For 17 crystals that contain zirconium I ran AM05 calculations in Quantum ESPRESSO 7.5. The table shows the resulting minimum direct gaps. All geometries had been relaxed with PBE before I ran these calculations. The mean atomic mass column comes straight from the chemical formula, not from the calculations.

| crystal | mean atomic mass (u) | minimum direct gap (eV) |
|---|---|---|
| ZrSiO4 (P2/c) | 30.6 | 3.8 |
| ZrTiO4 (P2/c) | 33.8 | 2.8 |
| ZrHfSi2O8 (I-4m2) | 37.8 | 5.0 |
| ZrO2 (P4_2/mnm) | 41.1 | 3.5 |
| NaLaZr2O6 (Imm2) | 44.0 | 3.8 |
| NaLaZr2O6 (I-42m) | 44.0 | 3.7 |
| Ca2ZrHfO6 (P4/mmm) | 44.6 | 3.5 |
| Zr8O13 (R-3) | 44.7 | 0.8 |
| Ba2ZrTiO6 (Fm-3m) | 51.0 | 2.3 |
| NaZr2BiO6 (Fm-3m) | 51.0 | 0.8 |
| ZrHfGe2O6 (P4/mmm) | 51.1 | 1.4 |
| KZr2BiO6 (Pmm2) | 52.7 | 3.3 |
| ZrHfO4 (P2/c) | 55.6 | 4.2 |
| ZrHf3O8 (P1) | 62.9 | 3.9 |
| Ba2ZrHfO6 (Fm-3m) | 64.0 | 3.3 |
| Ba2ZrHfO6 (P4/mmm) | 64.0 | 3.4 |
| ZrTiPb2O6 (Pmm2) | 64.9 | 2.4 |

NaLaZr2O6 (I-42m) and Zr8O13 are a good example that a similar mean atomic mass doesn't mean a similar minimum direct gap. The mean atomic mass values are 44.0 u and 44.7 u, the minimum direct gap values 3.7 eV and 0.8 eV. For these entries the mean atomic mass and the minimum direct gap look unrelated, at least without a clear trend one way or the other.